# Results for crystals of space group P-6m2: elastic constant C44, elastic constant C13 and longitudinal speed of sound

The table lists elastic constant C44, elastic constant C13 and longitudinal speed of sound for 8 crystals of space group P-6m2, calculated with SevenNet-0 in SevenNet 0.13.0.

```
crystal,C44 (GPa),C13 (GPa),longitudinal speed of sound (km/s)
In3Cu5,10.72,68,3.7
YFeNi3Pt,47.06,117,4.8
Al5CuIr,25.97,91,5.1
TaNbCo4,38.43,170,5.1
Cs2TiPCl,6.05,6,3.0
Co3Cu,21.08,79,5.1
TaNbC2,77.47,186,6.2
Sc2AlInO6,77.55,113,7.6
```

On the whole, elastic constant C44 and elastic constant C13 rise together in this table: where the elastic constant C44 is higher, the elastic constant C13 is mostly higher too. The comparison of Sc2AlInO6 with TaNbCo4 runs against the tendency: the elastic constant C44 of Sc2AlInO6 is higher (77.55 GPa against 38.43 GPa), whereas its elastic constant C13 is lower (113 GPa against 170 GPa).

Among the 3 crystals that contain copper, the elastic constant C44 averages 19.26 GPa. For the remaining crystals, the average is 49.31 GPa. TaNbC2 and Sc2AlInO6 have nearly the same elastic constant C44 (77.47 GPa and 77.55 GPa), yet their elastic constants C13 differ clearly: 186 GPa and 113 GPa.